Calculated lattice parameter a and density of crystals with the wurtzite structure

We calculated the lattice parameter a and density of 12 crystals with the wurtzite structure with MACE-MPA-0, using MACE, and the results are given below. The mean atomic mass needed no calculation beyond the formula.

| crystal | a (Å) | mean atomic mass (u) | density (g/cm³) |
|---|---|---|---|
| HgO | 3.78 | 108.29 | 9.6 |
| HgTe | 4.70 | 164.09 | 7.3 |
| NbN | 3.17 | 53.46 | 6.8 |
| InBi | 4.79 | 161.90 | 6.8 |
| CuH | 2.81 | 32.28 | 6.7 |
| BiP | 4.90 | 119.98 | 6.4 |
| BeTe | 4.03 | 68.31 | 4.9 |
| InS | 3.99 | 73.44 | 4.4 |
| LiI | 4.56 | 66.92 | 3.3 |
| MnS | 4.05 | 43.50 | 3.1 |
| SiC | 3.11 | 20.05 | 3.1 |
| LiCl | 3.96 | 21.20 | 1.6 |

The smallest lattice parameter a in the table belonged to CuH (2.81 Å), the largest to BiP (4.90 Å). A larger lattice parameter a tended to go with a higher mean atomic mass.

One exception was MnS: its lattice parameter a was larger than that of HgO (4.05 Å against 3.78 Å), yet its mean atomic mass was lower (43.50 u against 108.29 u). The tendency also failed for BiP and HgTe. Here BiP was the crystal with the larger lattice parameter a, 4.90 Å compared with 4.70 Å, and still its mean atomic mass was lower than that of HgTe: 119.98 u against 164.09 u.